### Films with (111) faces that contain nickel: surface energy and mean nearest-neighbour distance

Ran 13 films with (111) faces that contain nickel in LAMMPS with MEAM. The table lists the resulting surface energy and mean nearest-neighbour distance.

```
crystal	crystal structure	film	surface energy (J/m²)	mean nearest-neighbour distance (Å)
NiCu2(111)	fluorite	15.9 Å	0.9	2.3428
Ti2Ni(111)	antifluorite	16.9 Å	2.4	2.4309
Ni(111)	fcc	6.0 Å	1.6	2.4669
Fe3Ni(111)	Cu3Au type	4.1 Å	2.0	2.4761
Ni3Cu(111)	Cu3Au type	6.0 Å	1.5	2.4761
FeNi3(111)	Cu3Au type	8.2 Å	1.9	2.4809
AlNi3(111)	Cu3Au type	6.1 Å	1.7	2.4855
MnNi3(111)	Cu3Au type	8.2 Å	1.6	2.4872
NiCu3(111)	Cu3Au type	6.1 Å	1.2	2.4969
TiNi3(111)	Cu3Au type	8.2 Å	2.1	2.5171
Ni3Pt(111)	Cu3Au type	6.2 Å	1.6	2.5297
Ni3Pd(111)	Cu3Au type	6.3 Å	1.5	2.5297
NiPt3(111)	Cu3Au type	6.7 Å	1.7	2.6720
```

The surface energy of Ti2Ni(111) is the highest here, 2.4 J/m². That of NiCu2(111) is the lowest, 0.9 J/m². Sorting by mean nearest-neighbour distance says little about surface energy here. 3 crystals contain copper. Their mean surface energy is 1.2 J/m². The others average 1.8 J/m².